**Calculated surface energy, work function and density of states near the Fermi level of films with (010) faces**

The table lists the surface energy, work function and density of states near the Fermi level of 12 films with (010) faces, calculated with PBE in VASP.

```
crystal        crystal structure    film  surface energy (J/m²)  work function (eV)  DOS within 0.2 eV of the Fermi level (states/eV per atom)
CuPtSn2(010)                Pnnm  14.3 Å                  0.815               4.320                                                       0.51
Ta2NbTe6(010)                 Cm   3.6 Å                  0.389               4.753                                                       0.86
InCuTe2(010)                C2/m   8.3 Å                  0.271               4.747                                                       0.53
YVSi2(010)                Pmc2_1   5.4 Å                  1.381               3.336                                                       1.33
TaMo(010)                   Cmmm  14.0 Å                  2.521               4.635                                                       0.79
TiMoP2(010)                 Imm2   9.9 Å                  2.417               4.599                                                       0.53
TaW2Mo2(010)                Fmm2   4.5 Å                  2.821               4.550                                                       1.10
TaW2CN2(010)                Amm2  13.2 Å                  2.379               4.600                                                       0.28
CoCuSi2(010)              Pmn2_1   5.2 Å                  1.722               4.787                                                       0.75
HfNbC2(010)                 Pmmn   6.9 Å                  1.502               3.489                                                       0.31
Nb2WCN2(010)                Amm2  17.7 Å                  2.936               3.834                                                       0.29
NiPtSiGe(010)             P2_1/m   7.1 Å                  1.398               4.690                                                       0.44
```

Between density of states near the Fermi level and surface energy, the values in the table reveal no clear connection. Among the crystals, 3 contain carbon. Their densities of states near the Fermi level average 0.29 states/eV per atom, those of the others 0.76 states/eV per atom.